## Lattice parameter a and density of crystals of space group P2_1/m that contain sulfur

We calculated lattice parameter a and density for 11 crystals of space group P2_1/m that contain sulfur with PET-OMat-S, using UPET 0.3.1, and put the results in the table below.

| crystal | a (Å) | density (g/cm³) |
|---|---|---|
| Al6S7 | 8.422 | 2.650 |
| Rb2Li2SeS | 7.488 | 3.186 |
| HfSnS4 | 7.427 | 5.471 |
| ZrHfS4 | 6.967 | 5.417 |
| HfTiS4 | 6.851 | 5.162 |
| KLaSiS4 | 6.637 | 2.959 |
| ZrTiS4 | 6.474 | 3.860 |
| NbMoS3 | 6.294 | 5.398 |
| Mo2S3 | 6.205 | 5.742 |
| AlBiS3 | 6.123 | 4.588 |
| LiSbS2 | 5.569 | 3.694 |

If you try to line up density against lattice parameter a here, no pattern really shows up. The range of lattice parameter a runs from 5.569 Å for LiSbS2 up to 8.422 Å for Al6S7.